Calculated outward shift of the neighbours and defect formation energy of point defects in crystals that contain indium

This table holds calculated outward shift of the neighbours and defect formation energy for 10 point defects in crystals that contain indium. The method was PET-MAD-S 1.6, and the program was UPET 0.3.1.

<table>
<tr><th>crystal</th><th>crystal structure</th><th>defect</th><th>mean outward shift of neighbours (Å)</th><th>defect formation energy (eV)</th></tr>
<tr><td>La3In</td><td>Cu3Au type</td><td>La vacancy, cell of 31 atoms</td><td>−0.22</td><td>0.34</td></tr>
<tr><td>GaInAsN</td><td>R3m</td><td>Ga-on-In antisite, cell of 28 atoms</td><td>−0.17</td><td>0.17</td></tr>
<tr><td>Ga3InAsP3</td><td>Cm</td><td>Ga vacancy (site 3 of 3), cell of 31 atoms</td><td>−0.14</td><td>4.30</td></tr>
<tr><td>InN</td><td>rock salt</td><td>N vacancy, cell of 31 atoms</td><td>0.00</td><td>1.52</td></tr>
<tr><td>ScInN2</td><td>R-3m</td><td>In-on-Sc antisite, cell of 28 atoms</td><td>0.04</td><td>4.81</td></tr>
<tr><td>In3AsP2</td><td>P-3m1</td><td>In vacancy (next to 3 As and 3 P), cell of 23 atoms</td><td>0.08</td><td>2.49</td></tr>
<tr><td>AlGa2In2As5</td><td>R3m</td><td>In-on-Ga antisite (site 2 of 2), cell of 30 atoms</td><td>0.13</td><td>0.07</td></tr>
<tr><td>Al3InCu2</td><td>Fmm2</td><td>In-on-Cu antisite, cell of 36 atoms</td><td>0.15</td><td>1.78</td></tr>
<tr><td>GaInSb2</td><td>R3m</td><td>Sb-on-Ga antisite, cell of 28 atoms</td><td>0.20</td><td>1.45</td></tr>
<tr><td>AlInSbAs</td><td>P3m1</td><td>Sb-on-Al antisite, cell of 36 atoms</td><td>0.24</td><td>1.95</td></tr>
</table>

Sorting by defect formation energy does not sort the outward shift of the neighbours in any clear way. The 3 crystals that contain aluminium have a mean outward shift of the neighbours of 0.17 Å. The rest average −0.03 Å. The outward shift of the neighbours spans from −0.22 Å for the La vacancy in La3In to 0.24 Å for the Sb-on-Al antisite in AlInSbAs. Defect energies here are for neutral defects. Atoms are exchanged with the pure elements.